# Calculated elastic constant C11, elastic constant C44 and volume per atom of crystals of two elements

Listed below are 10 crystals of two elements together with their elastic constant C11, elastic constant C44 and volume per atom. These values were obtained from calculations with PET-OMat-S performed in UPET.

| crystal | structure | C11 (GPa) | C44 (GPa) | volume per atom (Å³) |
|---|---|---|---|---|
| Si2Sn | P3m1 | 117.17 | 35.9 | 25.24 |
| AgPb | CsCl type | 48.65 | 12.9 | 24.50 |
| CaPd2 | cubic Laves | 123.13 | 45.9 | 19.32 |
| Ti2Ta | cubic Laves | 148.78 | 8.3 | 17.38 |
| RhGe | CsCl type | 128.70 | 21.4 | 14.60 |
| MoP | WC type | 325.44 | 175.9 | 14.49 |
| WO3 | ReO3 type | 590.02 | 68.3 | 14.35 |
| NiW | R-3m | 259.84 | 67.3 | 13.82 |
| ZnNi | CsCl type | 139.88 | 105.8 | 12.02 |
| NbC | rock salt | 582.22 | 114.0 | 11.43 |

A tendency was apparent for the elastic constant C11 to be lower in crystals whose volume per atom was larger. An exception to this tendency was MoP: its volume per atom was larger than that of ZnNi (14.49 Å³ against 12.02 Å³), yet its elastic constant C11 was higher (325.44 GPa against 139.88 GPa).